**A table of crystals that contain tin with volume per atom, shortest interatomic distance and density**

The volume per atom, shortest interatomic distance and density below are computed values. We got them with PBEsol in the unnamed plane-wave code, for 8 crystals that contain tin.

<table>
<tr><th>crystal</th><th>structure</th><th>volume per atom (Å³)</th><th>shortest distance (Å)</th><th>density (g/cm³)</th></tr>
<tr><td>SnS</td><td>rock salt</td><td>23.7</td><td>2.87</td><td>5.3</td></tr>
<tr><td>Sn4Pt</td><td>Ccce</td><td>23.5</td><td>2.79</td><td>9.5</td></tr>
<tr><td>Sn4Pd</td><td>Ccce</td><td>23.5</td><td>2.78</td><td>8.2</td></tr>
<tr><td>SnAu</td><td>NiAs type</td><td>22.6</td><td>2.78</td><td>11.6</td></tr>
<tr><td>Ta3Sn</td><td>Pm-3n</td><td>18.2</td><td>2.63</td><td>15.1</td></tr>
<tr><td>SnS2</td><td>Fd-3m</td><td>23.1</td><td>2.57</td><td>4.4</td></tr>
<tr><td>Ti2SnC</td><td>P6_3/mmc</td><td>14.5</td><td>2.12</td><td>6.5</td></tr>
<tr><td>MnSnF6</td><td>R-3</td><td>15.2</td><td>1.98</td><td>3.9</td></tr>
</table>

Put the shortest interatomic distance next to the volume per atom. Mostly, when one goes up, so does the other. But look at SnAu and SnS2. SnAu has the larger shortest interatomic distance, 2.78 Å against 2.57 Å. Yet its volume per atom is smaller: 22.6 Å³ against 23.1 Å³. For the shortest interatomic distance, the two ends are SnS at 2.87 Å and MnSnF6 at 1.98 Å.